## Longitudinal speed of sound, elastic constant C33, elastic constant C12 and elastic constant C13 of crystals that contain carbon

The longitudinal speed of sound, elastic constant C33, elastic constant C12 and elastic constant C13 of 12 crystals that contain carbon were calculated with PBEsol in the unnamed code, and the results are collected in the following table.

```
crystal             longitudinal speed of sound (km/s)  C33 (GPa)  C12 (GPa)  C13 (GPa)
ThGa2C (R-3m)                                    4.185        114        103      42.87
Si3Ge2SnC2 (P3m1)                                6.389        264         67      52.62
Hf2AlC (R-3m)                                    5.129        247         59      71.51
Hf3AlC2 (P6_3/mmc)                               5.545        293         80      77.93
Ti3SiC2 (P6_3/mmc)                               9.284        370         95     109.49
Zr2TaSiC4 (P3m1)                                 6.050        303        115     121.96
TiTaSi2C4 (P3m1)                                 7.238        362        119     122.87
Ta2NbVC4 (P4/mmm)                                7.519        707        138     139.94
VWC (I-4m2)                                      6.094        284        130     150.64
TiMo2SiC4 (P3m1)                                 7.213        228        192     176.61
Nb3Mo3C2N4 (P-3m1)                               8.491        739        188     216.83
VMoC2 (R-3m)                                     9.030        555        196     233.84
```

Of all the crystals in the table, Ti3SiC2 has the highest longitudinal speed of sound, 9.284 km/s, and ThGa2C the lowest, 4.185 km/s. The longitudinal speed of sound and the elastic constant C33 tend to rise together: where the longitudinal speed of sound is higher, the elastic constant C33 is usually higher too. One exception is TiMo2SiC4 compared with Hf3AlC2. Its longitudinal speed of sound of 7.213 km/s exceeds the 5.545 km/s of Hf3AlC2, while its elastic constant C33 of 228 GPa is lower than the 293 GPa of Hf3AlC2. For the 3 crystals that contain molybdenum, the longitudinal speed of sound averages 8.245 km/s, whereas the remaining crystals have a mean of 6.381 km/s.